### Overview of volume per atom and maximum atomic spin moment in crystals of space group Amm2

We ran PBE+U calculations in VASP 6.6.1 for 15 crystals of space group Amm2, and the table shows the resulting volume per atom and maximum atomic spin moment. Unlike the other columns, the mean atomic mass is worked out from the formula alone.

| crystal | volume per atom (Å³) | max. spin moment of an atom (μB) | mean atomic mass (u) |
|---|---|---|---|
| Ba4EuGa5Pb | 30.9 | 6.77 | 114 |
| Gd2Al2Pt6P | 17.9 | 6.90 | 143 |
| Ba3LaCr2O8 | 14.8 | 2.90 | 56 |
| Ba6VMn3O14 | 14.3 | 3.69 | 53 |
| La3Co2PbO8 | 13.7 | 2.54 | 62 |
| Sr3LaCr2O8 | 13.5 | 2.87 | 45 |
| SrLa3Ni2O8 | 13.5 | 1.66 | 54 |
| Sr6Mn3SnO14 | 13.2 | 3.27 | 43 |
| Sr6V3MnO14 | 13.1 | 3.80 | 40 |
| Ba5Cr4MoO15 | 13.1 | 2.79 | 49 |
| Sr6V3FeO14 | 13.1 | 4.26 | 40 |
| Sr6VMn3O14 | 12.8 | 3.47 | 40 |
| Ca3LaCr2O8 | 12.6 | 2.83 | 35 |
| Cr2FeO5 | 11.5 | 4.32 | 30 |
| ZnNi7O8 | 11.1 | 1.79 | 38 |

The volume per atom spans from 11.1 Å³ for ZnNi7O8 up to 30.9 Å³ for Ba4EuGa5Pb. Looking at volume per atom and mean atomic mass side by side, most crystals with a larger volume per atom also show a higher mean atomic mass. One exception is Sr6Mn3SnO14. Its volume per atom is larger than that of Ba5Cr4MoO15 (13.2 Å³ against 13.1 Å³), yet its mean atomic mass is lower (43 u against 49 u). If you split the table, the 4 crystals that contain barium come to a mean volume per atom of 18.3 Å³, compared with 13.3 Å³ for the rest. Along Ca3LaCr2O8 12.6 Å³, Sr3LaCr2O8 13.5 Å³, Ba3LaCr2O8 14.8 Å³, where one element descends its group, the volume per atom climbs steadily from one member to the next.